Crystals that contain magnesium: band gaps

Here we collect calculated band gaps for 8 crystals that contain magnesium. The calculations used G0W0@PBE and were run in ABINIT 10.8.3. All structures used here were first relaxed with PBE+D3(BJ). No calculation was needed for the mean atomic mass, since it follows from the formula.

| crystal | band gap (eV) | mean atomic mass (u) |
|---|---|---|
| MgH2O2 (P-3m1) | 7.4 | 11.7 |
| MgCl2 (CdI2 type) | 8.2 | 31.7 |
| Mg2BrCl3 (P3m1) | 7.0 | 39.1 |
| MgSnO2 (P4mm) | 2.5 | 43.8 |
| MgCdCl4 (P2/m) | 6.1 | 46.4 |
| MgBr2 (CdI2 type) | 6.4 | 61.4 |
| MgIBr (P3m1) | 4.9 | 77.0 |
| MgI2 (CdI2 type) | 5.0 | 92.7 |

The band gap ranges from 2.5 eV for MgSnO2 to 8.2 eV for MgCl2. The mean atomic mass and the band gap tend to move in opposite directions here: a higher mean atomic mass usually comes with a smaller band gap. The trend does not hold for MgBr2 and MgSnO2. The mean atomic mass is 61.4 u for MgBr2 and 43.8 u for MgSnO2, while the band gap is 6.4 eV and 2.5 eV respectively, so the band gap of MgBr2 is larger. For MgCl2 8.2 eV, MgBr2 6.4 eV, MgI2 5.0 eV, where one element moves down its group and the rest is unchanged, the band gap decreases with each step. The mean band gap is 7.1 eV for the 3 crystals that contain chlorine and 5.2 eV for all others.